# Calculated longitudinal speed of sound and shear modulus of crystals of three elements

The following table contains 7 crystals of three elements. For each, the longitudinal speed of sound and shear modulus were computed with PET-OMat-S in UPET.

```
crystal    structure  longitudinal speed of sound (km/s)  shear modulus (GPa)
Ta2WN3           P-6                                6.08                157.3
Fe7CoB4         Cmm2                                7.28                125.3
FeCo3B2         Fmm2                                7.14                118.8
Co5Ni2Pt3     P4/mmm                                4.40                102.5
Ni3Cu3Ir2       P2/m                                5.06                 89.9
Al2NiCu      Heusler                                6.07                 56.3
HgSnSe2         R-3m                                2.76                  6.2
```

There is a general tendency for the longitudinal speed of sound to be higher in crystals with a higher shear modulus. Not every pair follows the trend, however. Co5Ni2Pt3 has a higher shear modulus than Al2NiCu, with 102.5 GPa compared with 56.3 GPa, but its longitudinal speed of sound of 4.40 km/s is lower than the 6.07 km/s of Al2NiCu. The highest longitudinal speed of sound in the table belongs to Fe7CoB4 (7.28 km/s), the lowest to HgSnSe2 (2.76 km/s).